Set out below are the density of states near the Fermi level, work function and surface energy of 7 films with (11-20) faces. Every value was calculated with Quantum ESPRESSO 7.5, using PBEsol.

```json
[
  {"crystal": "NiS(11-20)", "crystal structure": "R3m", "film": "4.7 Å", "DOS within 0.2 eV of the Fermi level (states/eV per atom)": 0.73, "work function (eV)": 5.160, "surface energy (J/m²)": 0.885},
  {"crystal": "PdTeSe(11-20)", "crystal structure": "P3m1", "film": "5.8 Å", "DOS within 0.2 eV of the Fermi level (states/eV per atom)": 0.30, "work function (eV)": 4.967, "surface energy (J/m²)": 0.734},
  {"crystal": "FeCo6(11-20)", "crystal structure": "R-3m", "film": "6.1 Å", "DOS within 0.2 eV of the Fermi level (states/eV per atom)": 1.15, "work function (eV)": 4.516, "surface energy (J/m²)": 2.862},
  {"crystal": "ZnCu6(11-20)", "crystal structure": "R-3m", "film": "6.4 Å", "DOS within 0.2 eV of the Fermi level (states/eV per atom)": 0.38, "work function (eV)": 4.510, "surface energy (J/m²)": 1.803},
  {"crystal": "WMo6(11-20)", "crystal structure": "R-3", "film": "5.9 Å", "DOS within 0.2 eV of the Fermi level (states/eV per atom)": 1.06, "work function (eV)": 4.349, "surface energy (J/m²)": 3.419},
  {"crystal": "MoC(11-20)", "crystal structure": "WC type", "film": "5.8 Å", "DOS within 0.2 eV of the Fermi level (states/eV per atom)": 0.56, "work function (eV)": 4.319, "surface energy (J/m²)": 3.756},
  {"crystal": "TaP(11-20)", "crystal structure": "WC type", "film": "9.9 Å", "DOS within 0.2 eV of the Fermi level (states/eV per atom)": 0.47, "work function (eV)": 4.217, "surface energy (J/m²)": 2.876}
]
```

There is a general tendency for the work function to be smaller in those crystals whose surface energy is higher. Compare NiS(11-20) with PdTeSe(11-20). With 0.885 J/m² against 0.734 J/m², NiS(11-20) has a higher surface energy, yet its work function of 5.160 eV is larger than the 4.967 eV of PdTeSe(11-20).